## Change in volume per atom and distance to the site's neighbours for a set of point defects in crystals that contain sulfur

Calculations with PET-OMat-S in UPET were carried out for 13 point defects in crystals that contain sulfur, and the resulting change in volume per atom and distance to the site's neighbours are tabulated below.

| crystal | crystal structure | defect | change in volume (%) | mean distance to neighbours (Å) |
|---|---|---|---|---|
| Sc2SnS4 | P4/mmm | 12.5% N | −6.918 | 2.4376 |
| Na3LiS4 | P3m1 | 4.17% N | −0.848 | 1.6531 |
| Cd3SeS2 | I-4m2 | P-doped, cell of 30 atoms | −0.449 | 2.5014 |
| Mg2ZnS3 | P-3m1 | Al-doped, cell of 24 atoms | −0.404 | 2.5013 |
| Cd2SeS | R3m | 14.3% As, +0.5% biaxial strain in the (0001) plane | 0.251 | 2.5806 |
| Zn2SeS | R3m | Al-doped, cell of 28 atoms | 0.357 | 2.3551 |
| CaS | R-3m | P-doped, +1.2% biaxial strain in the (111) plane, cell of 32 atoms | 0.481 | 2.8364 |
| WSBr | F-43m | 12.5% Te | 0.702 | 2.8443 |
| ZnS | R3m | 8.33% Ga | 0.844 | 2.3788 |
| Cu2SeS | P3m1 | 11.1% Sb | 0.870 | 2.5652 |
| V5S4 | I4/m | Se-doped, cell of 27 atoms | 1.087 | 2.5128 |
| MgS | rock salt | Sb-doped, cell of 54 atoms | 2.353 | 2.7370 |
| CuAgS | Pnma | P-doped, cell of 24 atoms | 2.417 | 2.3483 |

The distance to the site's neighbours and the change in volume per atom appear to vary independently of each other in this set. The largest change in volume per atom in the table is found for P-doped CuAgS, at 2.417 %, and the smallest change in volume per atom for Sc2SnS4 with 12.5% N, at −6.918 %.